# Crystals that contain calcium and their band gaps

We calculated the band gaps of 15 crystals that contain calcium. The method was WC. The calculations ran in Elk 10.4.9. The atomic positions and cells had already been relaxed with PBE. The mean atomic mass comes from the formula alone. No calculation was needed for it.

| crystal | structure | mean atomic mass (u) | band gap (eV) |
|---|---|---|---|
| Ca2Hg3Sn | R-3m | 133.44 | 0.0 |
| CaHgPbSe3 | P-6 | 114.13 | 0.3 |
| CaHgGeSe3 | P-6 | 91.70 | 0.7 |
| Sr3Ca | Cu3Au type | 75.73 | 0.0 |
| SrCa | P4/mmm | 63.85 | 0.0 |
| K2Ca2SbAs | P4mm | 59.17 | 1.3 |
| CaHfSO2 | P4/mmm | 56.53 | 2.1 |
| CaTaO3 | cubic perovskite | 53.80 | 0.0 |
| SrCa3 | Cu3Au type | 51.96 | 0.0 |
| CaTiSeO2 | P4/mmm | 39.78 | 0.8 |
| BaCa2F6 | Immm | 36.83 | 6.7 |
| RbCaF3 | cubic perovskite | 36.51 | 6.4 |
| SrCa2F6 | Immm | 31.31 | 6.9 |
| CaTiSO2 | P4/mmm | 30.40 | 0.8 |
| KCaF3 | cubic perovskite | 27.23 | 6.2 |

Take the 4 crystals that contain fluorine. Their band gaps average 6.6 eV. The remaining crystals average 0.5 eV. The band gap and the mean atomic mass tend to move in opposite directions. There may be exceptions. An exception is CaHgGeSe3. Its band gap of 0.7 eV is larger than the 0.0 eV of CaTaO3. Its mean atomic mass of 91.70 u is higher than the 53.80 u of CaTaO3.